**Table of minimum direct gap, electron affinity and ionisation energy for films that contain oxygen**

The table below gives the minimum direct gap, electron affinity and ionisation energy of 15 films that contain oxygen. I calculated all values with PBEsol in GPAW 26.7.0.

| crystal | crystal structure | film | minimum direct gap (eV) | electron affinity (eV) | ionisation energy (eV) |
|---|---|---|---|---|---|
| GeO2(001) | – | 7 Å, Ge at the surface | 0.6 | 6.441 | 7.010 |
| SnO2(001) | P4_2/mnm | 4.8 Å | 0.8 | 5.707 | 6.254 |
| In2O3(001) | C2/m | 6.6 Å | 1.0 | 5.801 | 6.716 |
| CdSnO3(001) | C2/m | 7.0 Å | 1.4 | 6.318 | 7.714 |
| TiO2(001) | rutile | 7.4 Å | 1.7 | 4.143 | 5.709 |
| Mg2CdO3(010) | Immm | 8.9 Å | 1.8 | 3.189 | 5.021 |
| ScNbO4(100) | Pmn2_1 | 6.8 Å | 2.5 | 3.700 | 6.124 |
| NaHO(010) | P2_1/m | 5.1 Å | 2.5 | 1.703 | 4.229 |
| MgV2O6(010) | C2/m | 6.9 Å | 2.6 | 4.976 | 7.596 |
| YVO4(110) | I4_1/amd | 7.5 Å | 2.7 | 4.795 | 7.501 |
| Sc2TiSiO7(010) | Cm | 4.3 Å | 3.3 | 2.120 | 5.337 |
| SiO2(010) | Pna2_1 | 14.1 Å | 3.9 | 4.177 | 8.039 |
| HfTiO4(010) | P2_1/m | 5.8 Å | 4.1 | 3.464 | 7.596 |
| YPO4(100) | – | 10 Å, O at the surface | 5.2 | 2.296 | 7.296 |
| CaSO4(110) | F-43m | 6.0 Å | 5.3 | 2.183 | 7.450 |

As a tendency, the minimum direct gap and the electron affinity run in opposite directions: the crystals whose minimum direct gap is larger mostly have an electron affinity that is smaller. HfTiO4(010) does not fit this tendency: its minimum direct gap is larger than that of NaHO(010) (4.1 eV against 2.5 eV), yet its electron affinity is larger (3.464 eV against 1.703 eV). CaSO4(110) has the largest minimum direct gap in the table, at 5.3 eV, while GeO2(001) has the smallest, at 0.6 eV.